Calculated with PBEsol in SIESTA, the band gap and formation energy of 15 crystals that contain yttrium are summarized in the following table. Mean atomic masses were taken from the formulas and are not results of the calculations.

| crystal | structure | band gap (eV) | mean atomic mass (u) | formation energy (eV/atom) |
|---|---|---|---|---|
| YScO3 | R-3c | 3.420 | 36.4 | -3.5518 |
| Ba3Y2O6 | I4/mmm | 2.597 | 62.3 | -3.2123 |
| YAgSe2 | P2_12_12_1 | 1.019 | 88.7 | -1.2342 |
| Y2Sc2Ga3N7 | Imm2 | 0.922 | 41.1 | -1.3226 |
| YSc2Al2N5 | R3m | 0.234 | 30.3 | -1.8473 |
| YGa2InN4 | I-4m2 | 0.230 | 49.9 | -0.6591 |
| NaYBi | I4/mmm | 0.000 | 107.0 | -0.4631 |
| LaYRu6Si4 | Pmmm | 0.000 | 78.9 | -0.6480 |
| YBi2 | Cmce | 0.000 | 169.0 | -0.6237 |
| YV6Sn6 | P6/mmm | 0.000 | 85.1 | -0.2680 |
| YInPt2As | P4/nmm | 0.000 | 133.8 | -0.6369 |
| LuYTl6 | P4/mmm | 0.000 | 186.3 | -0.2350 |
| Y2PTe2S | P-3m1 | 0.000 | 82.7 | -1.0082 |
| YAg3B | Pm-3m | 0.000 | 84.7 | 0.0563 |
| Y2TlAg | Heusler | 0.000 | 122.5 | -0.4190 |

There is a clear tendency for the formation energy to be lower in crystals whose band gap is larger. For YAgSe2 and YSc2Al2N5, the trend does not hold: the band gap is 1.019 eV for YAgSe2 and 0.234 eV for YSc2Al2N5, whereas the formation energy is -1.2342 eV/atom and -1.8473 eV/atom, respectively, so the formation energy of YAgSe2 is higher. Of all entries, YAg3B has the highest formation energy (0.0563 eV/atom) and YScO3 the lowest (-3.5518 eV/atom). For the 3 entries that contain scandium, the mean formation energy is -2.2406 eV/atom, against -0.7793 eV/atom for the others.